The table below lists the mean nearest-neighbour distance, density and lattice parameter b of 8 crystals of space group C222 that contain tin, as calculated with r2SCAN in the unnamed code. The column giving the mean atomic mass follows from the formula and therefore carries no computational uncertainty.

| crystal | mean nearest-neighbour distance (Å) | mean atomic mass (u) | density (g/cm³) | b (Å) |
|---|---|---|---|---|
| AgAuSn8 | 2.90 | 125.45 | 8.128 | 12.152 |
| In2AuSn2 | 2.87 | 132.81 | 8.803 | 11.844 |
| PdPtSn8 | 2.80 | 125.12 | 8.638 | 11.548 |
| CuAuSn8 | 2.80 | 121.02 | 8.155 | 11.997 |
| ZnNiSn8 | 2.73 | 107.38 | 7.405 | 11.921 |
| CoAuSn8 | 2.70 | 120.56 | 8.449 | 11.423 |
| Sn2Se6C | 2.25 | 80.36 | 3.946 | 12.872 |
| Sn9Pb3O16 | 2.13 | 69.50 | 6.546 | 12.419 |

The lattice parameter b and the density tend to move in opposite directions: where the lattice parameter b is larger, the density is mostly lower. The tendency does not hold for In2AuSn2 and CoAuSn8. With a lattice parameter b of 11.844 Å, In2AuSn2 exceeds CoAuSn8 (11.423 Å) in this respect, but its density of 8.803 g/cm³ is higher than that of CoAuSn8, which is 8.449 g/cm³. The lattice parameter b ranges from 11.423 Å for CoAuSn8 to 12.872 Å for Sn2Se6C.